Listed: density and volume per atom of 13 crystals with the hcp structure. All values were calculated with PBEsol in ABINIT 10.8.3.

```
crystal	density (g/cm³)	volume per atom (Å³)
Ni	9.4	10.39
Cd	9.0	20.72
Pt	21.3	15.22
Lu	10.6	27.36
Ta	16.6	18.13
V	6.3	13.41
Pd	12.1	14.62
Rh	12.6	13.59
Al	2.7	16.33
Ir	22.5	14.16
Au	19.1	17.09
Tc	11.5	13.96
Na	1.1	36.35
```

No tendency linking the volume per atom to the density can be made out from these values. Densities were obtained as the mean atomic mass over the volume per atom. Masses are in u and volumes in Å³, so the ratio was multiplied by 1.6605 to give g/cm³. Na has the largest volume per atom (36.35 Å³) and Ni the smallest volume per atom (10.39 Å³).